Calculations with PET-OMat-S in UPET provide the elastic constant C13 and maximum zone-centre phonon frequency without LO shift of the 14 crystals that contain cobalt compiled below. The mean atomic mass follows from the formula alone and was not calculated.

<table>
<tr><th>crystal</th><th>mean atomic mass (u)</th><th>C13 (GPa)</th><th>max. phonon at Γ, no LO shift (cm⁻¹)</th></tr>
<tr><td>Co2AgIr (P4/mmm)</td><td>104.5</td><td>153.02</td><td>221</td></tr>
<tr><td>TaInCoRu (P4mm)</td><td>113.9</td><td>129.23</td><td>223</td></tr>
<tr><td>CoCu2Ag (P3m1)</td><td>73.5</td><td>81.57</td><td>244</td></tr>
<tr><td>CoCu3Ag (I4mm)</td><td>71.5</td><td>118.92</td><td>246</td></tr>
<tr><td>Fe4CoNi2Pt (P4mm)</td><td>74.3</td><td>132.66</td><td>247</td></tr>
<tr><td>CoCu3 (R-3m)</td><td>62.4</td><td>87.98</td><td>262</td></tr>
<tr><td>CoNiCu2 (I-4m2)</td><td>61.2</td><td>146.57</td><td>271</td></tr>
<tr><td>Co3Ni3RuGe (R3)</td><td>65.8</td><td>161.41</td><td>301</td></tr>
<tr><td>Ti2CoPt (P4/mmm)</td><td>87.4</td><td>141.49</td><td>311</td></tr>
<tr><td>TiNbAl2Co4 (R-3m)</td><td>53.8</td><td>104.92</td><td>323</td></tr>
<tr><td>Al4CoAs4Se (R3m)</td><td>54.6</td><td>31.14</td><td>363</td></tr>
<tr><td>Al4Co4NiRu (P4/mmm)</td><td>50.3</td><td>137.70</td><td>373</td></tr>
<tr><td>CoPt2IrSi8 (R3m)</td><td>72.2</td><td>135.46</td><td>383</td></tr>
<tr><td>CoPt2Si6 (I4/mmm)</td><td>68.6</td><td>136.88</td><td>399</td></tr>
</table>

The table reveals no consistent connection between elastic constant C13 and mean atomic mass.